### Results for crystals that contain zinc: minimum direct gap and effective electron mass

This table covers 9 crystals that contain zinc. Their minimum direct gap and effective electron mass come from PW91 calculations run in SIESTA 5.4.2. The geometries used here were relaxed with PBE in an earlier step. No calculation enters the mean atomic mass, which the formula alone fixes. Calculations of this kind do not show whether all of these crystals can be made. Some exist only on paper.

| crystal | mean atomic mass (u) | minimum direct gap (eV) | electron mass (mₑ) |
|---|---|---|---|
| ZnSiN2 (R3m) | 30.4 | 0.7 | 0.21 |
| MgZnO2 (Cm) | 30.4 | 2.0 | 0.26 |
| MgZnSn2O6 (Cm) | 42.3 | 1.7 | 0.25 |
| Zn4SiGeSn2N8 (P1) | 44.5 | 1.3 | 0.15 |
| MgZn2SeS2 (P3m1) | 49.7 | 1.8 | 0.17 |
| Ta2Zn2O7 (C2/m) | 55.0 | 3.5 | 1.23 |
| ZnSn2PbO6 (Cm) | 60.6 | 2.0 | 0.43 |
| Zn2Cd2HgS5 (Cm) | 71.6 | 1.0 | 0.12 |
| BaZnSeO (Pm) | 74.4 | 1.1 | 0.37 |

Crystals with a larger minimum direct gap mostly have a larger effective electron mass as well. MgZn2SeS2 and BaZnSeO run against this tendency: MgZn2SeS2 has the larger minimum direct gap (1.8 eV against 1.1 eV), yet its effective electron mass is smaller, 0.17 mₑ against 0.37 mₑ. Averaged over the 5 crystals that contain oxygen, the minimum direct gap is 2.1 eV, against 1.2 eV for the rest.